Mean nearest-neighbour distance, band gap and density of crystals of space group P222_1, calculated values

The table lists the mean nearest-neighbour distance, band gap and density of 11 crystals of space group P222_1, calculated with PBEsol in VASP. The values of mean atomic mass derive from the composition, not from the calculations.

```
crystal     mean nearest-neighbour distance (Å)  band gap (eV)  density (g/cm³)  mean atomic mass (u)
AuPdSn4Bi4                                2.839          0.000             10.2                 161.4
InTlAu2S4                                 2.391          0.000              7.2                 105.2
CdHgAs4                                   2.535          0.000              6.8                 102.1
In4Sb2AsP                                 2.662          0.000              5.5                 101.1
AlInAu2S4                                 2.350          0.634              6.3                  83.0
GaInAsP                                   2.449          0.331              5.0                  72.6
ZnBeTeSe                                  2.367          1.491              5.3                  70.2
ZrHfSiO6                                  1.767          4.721              3.5                  43.8
Mg4HfTiS8                                 2.434          1.008              3.4                  41.4
GaC2N                                     1.679          0.598              5.5                  26.9
AlC2N                                     1.673          0.478              3.3                  16.3
```

Among the crystals listed, AuPdSn4Bi4 has the largest mean nearest-neighbour distance (2.839 Å) and AlC2N the smallest (1.673 Å). The table shows a tendency for mean atomic mass and mean nearest-neighbour distance to increase together: where the mean atomic mass is higher, the mean nearest-neighbour distance is mostly larger. AlInAu2S4 and Mg4HfTiS8 run against this tendency. The mean atomic mass of AlInAu2S4 is higher (83.0 u against 41.4 u), yet its mean nearest-neighbour distance is smaller (2.350 Å against 2.434 Å). The comparison of InTlAu2S4 with In4Sb2AsP yields a further exception. Of the two, InTlAu2S4 has the higher mean atomic mass, 105.2 u as opposed to 101.1 u. Its mean nearest-neighbour distance, however, is smaller: 2.391 Å for InTlAu2S4 against 2.662 Å for In4Sb2AsP. Band gaps from PBEsol are, as a rule, smaller than the measured ones. The calculations say nothing about whether each of these crystals can be produced. A number of them exist on paper only.